### Crystals that contain aluminium, minimum direct gap and electronic permittivity

For 13 crystals that contain aluminium, we calculated the minimum direct gap and electronic permittivity with PBE+D3(BJ), using Quantum ESPRESSO 7.5. The results are collected in the following table. Before these calculations, all structures were relaxed with PBE. Unlike the other columns, the mean atomic mass is simply worked out from the formula.

| crystal | minimum direct gap (eV) | mean atomic mass (u) | electronic relative permittivity |
|---|---|---|---|
| K2NaAlF6 (Fm-3m) | 6.9 | 24 | 2.0 |
| NaAlO2 (R-3m) | 4.8 | 20 | 3.0 |
| LiAlO2 (R-3m) | 6.3 | 16 | 3.1 |
| AlHO2 (Pmn2_1) | 5.7 | 15 | 3.2 |
| AlN (wurtzite) | 4.1 | 20 | 4.5 |
| AlN (zinc blende) | 4.0 | 20 | 4.6 |
| AlN (P6_3/mmc) | 3.3 | 20 | 4.6 |
| AlB3N4 (R3m) | 4.0 | 14 | 4.8 |
| Al3BN4 (P-43m) | 3.4 | 18 | 4.9 |
| AlN (NiAs type) | 4.8 | 20 | 5.3 |
| AlAgO2 (R-3m) | 1.7 | 42 | 5.9 |
| Al2AsP (P-4m2) | 1.5 | 40 | 8.8 |
| Al3BP4 (P-43m) | 1.3 | 27 | 9.3 |

Of all crystals here, K2NaAlF6 comes out with the lowest electronic permittivity, 2.0. At the other end is Al3BP4, with 9.3. In most cases, the crystal with the larger minimum direct gap has the lower electronic permittivity. AlN (NiAs type) and AlN (P6_3/mmc) go against this tendency. With a minimum direct gap of 4.8 eV, AlN (NiAs type) is above AlN (P6_3/mmc) (3.3 eV), while the electronic permittivity of AlN (NiAs type), 5.3, is higher than that of AlN (P6_3/mmc), 4.6.